Summary of transverse speed of sound, effective electron mass and minimum optical phonon frequency for crystals that contain sodium

Listed here are 9 crystals that contain sodium with their transverse speed of sound, effective electron mass and minimum optical phonon frequency, all calculated at the PBEsol level using the unnamed plane-wave code.

| crystal | transverse speed of sound (km/s) | electron mass (mₑ) | min. optical phonon at Γ (cm⁻¹) |
|---|---|---|---|
| Na2HfZnO4 (C2/m) | 3.0 | 0.36 | 103 |
| NaLiAl2S4 (C222_1) | 2.5 | 0.34 | 37 |
| NaCdAgSiS4 (I-4) | 2.0 | 0.24 | 44 |
| NaBiO3 (C2/m) | 2.0 | 0.37 | 95 |
| NaInS2 (Pna2_1) | 1.8 | 0.28 | 48 |
| Na2HIO (Pnma) | 1.4 | 0.39 | 26 |
| Na3CrBr6 (P-31c) | 1.4 | 4.42 | 20 |
| Cs2NaCuO2 (C2/m) | 1.1 | 0.85 | 52 |
| Na3CrI6 (P-31c) | 1.1 | 5.29 | 13 |

At the top end, Na3CrI6 reaches an effective electron mass of 5.29 mₑ, and at the bottom end NaCdAgSiS4 has 0.24 mₑ. The transverse speed of sound generally runs against the effective electron mass: where one is larger, the other is usually lower. Not every pair fits. Na2HfZnO4 has an effective electron mass of 0.36 mₑ and NaCdAgSiS4 one of 0.24 mₑ, yet the transverse speed of sound of Na2HfZnO4 (3.0 km/s) is higher than that of NaCdAgSiS4 (2.0 km/s).